Computed values for crystals that contain tellurium: formation energy, effective hole mass and band gap

This table lists the formation energy, effective hole mass and band gap of 9 crystals that contain tellurium. All values were calculated with PBEsol in Quantum ESPRESSO 7.5.

```
crystal                formation energy (eV/atom)  hole mass (mₑ)  band gap (eV)
CdPbTe2 (R3m)                               -0.21            0.45           0.84
Mg6Te4SeS (C2/m)                            -0.97            0.47           0.37
Zn4CdTe5 (R3m)                              -0.37            0.22           0.90
Mg3ZnCd2Te6 (Cm)                            -0.59            0.25           1.30
Zn3Te2Se (Imm2)                             -0.47            0.19           1.04
PbPTe3 (P2_1/c)                             -0.07            0.35           0.40
Mg3Cd2Te2Se3 (R3m)                          -0.81            0.30           0.51
MgAg2SiTe4 (I-4)                            -0.22            0.24           0.81
TiRuTe (half-Heusler)                       -0.56            0.61           0.74
```

Which crystal has the largest effective hole mass? It is TiRuTe, at 0.61 mₑ. The smallest belongs to Zn3Te2Se, at 0.19 mₑ. Now compare band gap and effective hole mass. Crystals with a larger band gap mostly have a smaller effective hole mass. This is a tendency, not a strict rule. Here is a case that breaks the rule. CdPbTe2 has a band gap of 0.84 eV, Mg3Cd2Te2Se3 one of 0.51 eV. So the band gap is larger for CdPbTe2. Its effective hole mass is 0.45 mₑ, though, and that is larger than 0.30 mₑ for Mg3Cd2Te2Se3. Compare two groups. Group one: the 3 crystals that contain zinc, with a mean effective hole mass of 0.22 mₑ. Group two: the rest, with 0.40 mₑ. A word of caution. These calculations do not show whether a crystal can be made. Some of the crystals here exist only on paper.